## Calculated density and volume per atom for crystals that contain bismuth

Calculations with LDA in VASP give the density and volume per atom of the 10 crystals that contain bismuth shown in the table.

```
crystal,density (g/cm³),volume per atom (Å³)
LiBi (P6_3/mmc),6.82,26.3
Ti2Bi2O7 (Fd-3m),7.81,12.1
LiBi (P4/mmm),8.09,22.2
BiSe (rock salt),8.76,27.3
In2Bi (P-6m2),8.93,27.2
BBi (zinc blende),9.21,19.8
Ru2Bi2O7 (Fd-3m),9.25,11.9
InBi (P4/nmm),9.43,28.5
SrBi3 (Cu3Au type),9.84,30.1
WBi (CsCl type),16.91,19.3
```

The largest volume per atom in the table belongs to SrBi3, with 30.1 Å³. The smallest belongs to Ru2Bi2O7, with 11.9 Å³. No clear trend connects the volume per atom with the density for these crystals. To obtain the density in g/cm³, divide the mean atomic mass in u by the volume per atom in Å³ and multiply by 1.6605. Volumes calculated with LDA are usually slightly smaller than measured ones, so the densities come out slightly too high.